Calculations with vdW-DF-cx in VASP 6.6.1 yield the bulk modulus, density, volume per atom and shear modulus of 10 crystals of two elements, which the table collects.

| crystal | bulk modulus (GPa) | density (g/cm³) | volume per atom (Å³) | shear modulus (GPa) |
|---|---|---|---|---|
| CO2 (P4_2/mnm) | 5.27 | 1.5 | 15.87 | 3 |
| NaIn3 (Cu3Au type) | 32.75 | 6.1 | 25.16 | 14 |
| GaSb (zinc blende) | 50.27 | 5.5 | 28.83 | 29 |
| LaIn3 (Cu3Au type) | 57.68 | 7.6 | 26.24 | 33 |
| LaAl2 (cubic Laves) | 70.99 | 4.8 | 22.05 | 48 |
| GaP (zinc blende) | 83.07 | 4.1 | 20.23 | 52 |
| MoSb (CsCl type) | 175.90 | 10.1 | 17.88 | 95 |
| ZrRu (CsCl type) | 198.24 | 9.4 | 16.97 | 86 |
| NbC (rock salt) | 315.43 | 7.7 | 11.26 | 205 |
| VC (rock salt) | 323.37 | 5.9 | 8.85 | 224 |

With 224 GPa, VC has the highest shear modulus of all, while the shear modulus of CO2, 3 GPa, is the lowest in the table. In most cases, where the bulk modulus is higher, the shear modulus is higher too. ZrRu and MoSb go against this tendency: ZrRu has the higher bulk modulus of the two (198.24 GPa against 175.90 GPa), yet its shear modulus, 86 GPa, is lower than that of MoSb, 95 GPa. Taking the 3 crystals that contain carbon as a group, their mean shear modulus is 144 GPa, against 51 GPa for all others.